**Results for crystals of space group I-42m: mean nearest-neighbour distance, formation energy and minimum direct gap**

This table gives calculated values of the mean nearest-neighbour distance, formation energy and minimum direct gap for 15 crystals of space group I-42m. All values come from r2SCAN calculations run in GPAW 26.7.0.

| crystal | mean nearest-neighbour distance (Å) | formation energy (eV/atom) | minimum direct gap (eV) |
|---|---|---|---|
| ZrAl2PbO6 | 2.00 | -2.7849 | 3.10 |
| LaYAl2O6 | 2.00 | -3.5745 | 4.17 |
| ScTi2CuO6 | 2.01 | -2.7699 | 0.95 |
| NaLaHf2O6 | 2.17 | -3.4955 | 4.63 |
| KLaZr2O6 | 2.20 | -3.4835 | 4.23 |
| Cu2ZnSnS4 | 2.32 | -0.5938 | 0.35 |
| ZnAg2GeS4 | 2.33 | -0.4732 | 0.98 |
| Cu2HgCl4 | 2.35 | -0.6508 | 0.24 |
| Li2AgPSe4 | 2.36 | -0.6423 | 1.98 |
| Al4As3P | 2.41 | -0.6629 | 1.83 |
| TiZnCu2Se4 | 2.42 | -0.7184 | 0.77 |
| Li2MgGeSe4 | 2.44 | -1.0457 | 2.16 |
| Ga4Sb3As | 2.55 | -0.2828 | 0.50 |
| CdCu2GeTe4 | 2.61 | -0.2390 | 0.17 |
| NaAlCd2Te4 | 2.73 | -0.6850 | 1.67 |

The largest minimum direct gap in the table belongs to NaLaHf2O6 and the smallest minimum direct gap to CdCu2GeTe4. In most cases, the crystals whose formation energy is higher are those whose minimum direct gap is smaller. Li2AgPSe4 and ScTi2CuO6 go against this tendency. The formation energy is -0.6423 eV/atom for Li2AgPSe4 and -2.7699 eV/atom for ScTi2CuO6, so it is higher for Li2AgPSe4, but the minimum direct gap of Li2AgPSe4 is larger: 1.98 eV compared with 0.95 eV. On average, the minimum direct gap is 4.34 eV for the 3 crystals that contain lanthanum. For the remaining crystals it is 1.23 eV. A close formation energy does not mean a close minimum direct gap. For ZrAl2PbO6, the formation energy is -2.7849 eV/atom and the minimum direct gap 3.10 eV, for ScTi2CuO6 the formation energy is -2.7699 eV/atom and the minimum direct gap 0.95 eV.